### Crystals of space group R3m: maximum zone-centre phonon frequency without LO shift, density, minimum optical phonon frequency and formation energy

The table lists the maximum zone-centre phonon frequency without LO shift, density, minimum optical phonon frequency and formation energy of 10 crystals of space group R3m, calculated with MACE-MPA-0 in MACE 0.3.16.

| crystal | max. phonon at Γ, no LO shift (cm⁻¹) | density (g/cm³) | min. optical phonon at Γ (cm⁻¹) | formation energy (eV/atom) |
|---|---|---|---|---|
| AlGa6As3P4 | 420.49 | 4.3 | 37.65 | -0.42 |
| Si4SnC5 | 821.59 | 4.2 | 92.70 | 0.02 |
| YInS2 | 255.48 | 4.2 | 37.34 | -1.40 |
| Si3Ge | 398.93 | 3.1 | 104.21 | 0.01 |
| CoNi2Pd | 261.25 | 9.6 | 89.04 | 0.09 |
| Al2PN | 637.96 | 2.7 | 157.73 | -0.78 |
| Cd3Hg2Te5 | 146.32 | 6.2 | 17.67 | -0.37 |
| ZnAlAsSe | 345.44 | 4.4 | 69.07 | -0.60 |
| Li4In2CoCu | 384.02 | 5.1 | 69.98 | -0.12 |
| Si3SnO8 | 1195.88 | 2.3 | -210.07 | -2.50 |

- The density of CoNi2Pd, 9.6 g/cm³, is the highest value in the table, and that of Si3SnO8, 2.3 g/cm³, is the lowest.
- Crystals with a higher density mostly have a lower maximum zone-centre phonon frequency without LO shift.
- An exception is Li4In2CoCu, whose density of 5.1 g/cm³ is higher than that of YInS2 (4.2 g/cm³), while its maximum zone-centre phonon frequency without LO shift, 384.02 cm⁻¹, is higher than that of YInS2, 255.48 cm⁻¹.

The phonon frequencies are listed in the table, where imaginary frequencies are written as negative numbers. Any such value means the structure is not stable in this form.